Here we turn to 12 crystals that contain hafnium. Their entropies at 298 K, as listed in the table, come from calculations with PET-OMAD-S performed in UPET. As for the mean atomic mass, it follows from the formula alone and is not a product of the calculations.

| crystal | entropy at 298 K (J/(K·mol of atoms)) | mean atomic mass (u) |
|---|---|---|
| HfSiO (P4/nmm) | 23.89 | 74.2 |
| ZrHf3N4 (Pm-3m) | 21.52 | 85.3 |
| HfZnCu2 (Heusler) | 37.97 | 92.7 |
| ZrHfGe2 (P4/mmm) | 32.77 | 103.7 |
| HfAlPd2 (P6_3/mmc) | 34.12 | 104.6 |
| HfInCu2 (Heusler) | 39.07 | 105.1 |
| HfPtGe (half-Heusler) | 36.05 | 148.7 |
| HfPdPb (half-Heusler) | 40.45 | 164.0 |
| HfInAu2 (Heusler) | 49.01 | 171.8 |
| HfOs (CsCl type) | 36.16 | 184.4 |
| HfAu (P4/nmm) | 42.70 | 187.7 |
| HfIr3 (Cu3Au type) | 36.62 | 188.8 |

Within this set, HfInAu2 shows the highest entropy at 298 K and ZrHf3N4 the lowest. Crystals with a higher mean atomic mass tend to have a higher entropy at 298 K as well.

A comparison of HfPtGe with HfZnCu2 runs the other way. With 148.7 u against 92.7 u, the mean atomic mass of HfPtGe is higher, while its entropy at 298 K, 36.05 J/(K·mol of atoms) against 37.97 J/(K·mol of atoms), is lower. A further exception is provided by HfOs and HfInCu2. Although HfOs has the higher mean atomic mass (184.4 u against 105.1 u), its entropy at 298 K is lower than that of HfInCu2 (36.16 J/(K·mol of atoms) against 39.07 J/(K·mol of atoms)).